**Survey of crystals that contain molybdenum: mean nearest-neighbour distance, density and formation energy**

Calculations with PBEsol in the unnamed code give the mean nearest-neighbour distance, density and formation energy of the 9 crystals that contain molybdenum listed below. The mean atomic mass is not a calculated result. It follows directly from the formula.

| crystal | structure | mean nearest-neighbour distance (Å) | density (g/cm³) | mean atomic mass (u) | formation energy (eV/atom) |
|---|---|---|---|---|---|
| Ti4MoN5 | C2/m | 2.0762 | 6.3 | 35.7 | −1.63 |
| Al5Mo | P6_322 | 2.7370 | 4.2 | 38.5 | −0.24 |
| TiW2MoO8 | Cm | 1.9435 | 8.2 | 53.3 | −2.20 |
| CoMo3B3 | Cmcm | 2.0849 | 8.9 | 54.2 | −0.57 |
| TaWMoN3 | P-6m2 | 2.1747 | 13.6 | 83.8 | −0.69 |
| PdMoGe2 | P2_1 | 2.5269 | 9.5 | 86.9 | −0.28 |
| HfMoAs4 | Cm | 2.5927 | 8.9 | 95.7 | −0.52 |
| RhIrMo6 | P-4m2 | 2.5379 | 12.0 | 108.9 | −0.06 |
| TiMo2SnTe8 | C2/m | 2.7373 | 6.9 | 114.9 | −0.23 |

The mean nearest-neighbour distance ranges from 1.9435 Å for TiW2MoO8 to 2.7373 Å for TiMo2SnTe8. In general, the mean nearest-neighbour distance is larger where the formation energy is higher, though not in every case. Compare RhIrMo6 with Al5Mo: a higher formation energy for RhIrMo6 (−0.06 eV/atom against −0.24 eV/atom) comes with a smaller mean nearest-neighbour distance (2.5379 Å against 2.7370 Å).